# Maximum atomic spin moment and formation energy of crystals of space group C2/m that contain arsenic

Calculated values only: maximum atomic spin moment and formation energy of 14 crystals of space group C2/m that contain arsenic, obtained with VASP at the PBE level. Mean atomic mass follows from the chemical formula alone and is given for comparison.

| crystal | max. spin moment of an atom (μB) | mean atomic mass (u) | formation energy (eV/atom) |
|---|---|---|---|
| La3Ni2Pd5As4 | 0.00 | 98 | -0.861 |
| LaMn2Ir2As12 | 0.69 | 90 | -0.461 |
| Co2Pd3As | 1.55 | 85 | -0.078 |
| Sr2MnZnAs3 | 3.67 | 74 | -0.726 |
| VMoAs3 | 0.00 | 74 | -0.315 |
| Sr2Co2As3 | 0.06 | 74 | -0.627 |
| Sr2Fe2As3 | 2.42 | 73 | -0.597 |
| BaFeCu9As4 | 2.46 | 71 | -0.127 |
| BaMnCu9As4 | 3.55 | 71 | -0.164 |
| FeNiAs6 | 0.00 | 71 | -0.240 |
| VMn3As3 | 3.10 | 63 | -0.230 |
| Ti6CoAs4 | 0.00 | 59 | -0.855 |
| V2As2P | 0.00 | 57 | -0.420 |
| Fe2PbAs2H2O10 | 3.86 | 37 | -1.175 |

The formation energy ranges from -1.175 eV/atom for Fe2PbAs2H2O10 to -0.078 eV/atom for Co2Pd3As. No clear relation between maximum atomic spin moment and formation energy shows up in this table.